The table lists the volume per atom, lattice parameter c and density of 6 crystals of space group R3m, calculated with vdW-DF-cx in Quantum ESPRESSO 7.5.

```
crystal,volume per atom (Å³),c (Å),density (g/cm³)
In2SeS,27.46,24.583,5.149
Al2SeS,23.15,24.139,2.958
ZnSiN2,10.50,15.515,4.805
ZnGeN2,11.57,15.776,5.957
WSeS,18.84,18.917,8.662
MgZnSe2,24.35,20.161,4.221
```

- In general, a larger lattice parameter c goes with a larger volume per atom in this table, although the relation does not hold for every pair.
- Against this tendency, the volume per atom of Al2SeS (23.15 Å³) is smaller than that of MgZnSe2 (24.35 Å³), even though the lattice parameter c of Al2SeS (24.139 Å) is larger than that of MgZnSe2 (20.161 Å).
- Averaged over the 3 crystals that contain sulfur, the volume per atom is 23.15 Å³. For the other crystals the average is 15.47 Å³.